### The mean nearest-neighbour distance, ionisation energy and minimum direct gap of sheets that contain silicon from calculation

For 9 sheets that contain silicon, the mean nearest-neighbour distance, ionisation energy and minimum direct gap were computed at the HSE06+D3 level with VASP 6.6.1. The values are given in the table.

| crystal | form | mean nearest-neighbour distance (Å) | ionisation energy (eV) | minimum direct gap (eV) |
|---|---|---|---|---|
| Al2Si4O11 | single layer | 1.627 | 8.137 | 6.3 |
| SiS | 4 layers | 2.144 | 5.370 | 0.9 |
| SiS2 | turned 180°, S over a deeper S | 2.289 | 7.016 | 2.9 |
| SiTe2 | 2 layers | 2.507 | 5.585 | 2.1 |
| ScSiTe3 | single layer | 2.553 | 5.829 | 1.8 |
| InSiTe3 | 2 layers | 2.561 | 5.614 | 1.3 |
| SiSbTe3 | 4 layers | 2.584 | 4.962 | 1.2 |
| YSiTe3 | 2 layers | 2.588 | 6.151 | 1.8 |
| SiBiTe3 | 3 layers | 2.599 | 5.367 | 1.6 |

Crystals with a larger minimum direct gap mostly showed a higher ionisation energy as well. One deviation concerned SiTe2 and ScSiTe3. Although SiTe2 had the larger minimum direct gap, with 2.1 eV against 1.8 eV, its ionisation energy (5.585 eV) was lower than that of ScSiTe3 (5.829 eV).

Averaged over the 6 crystals that contain tellurium, the minimum direct gap was 1.6 eV. The remaining crystals averaged 3.4 eV. Of the crystals listed, Al2Si4O11 had the largest minimum direct gap (6.3 eV) and SiS the smallest (0.9 eV).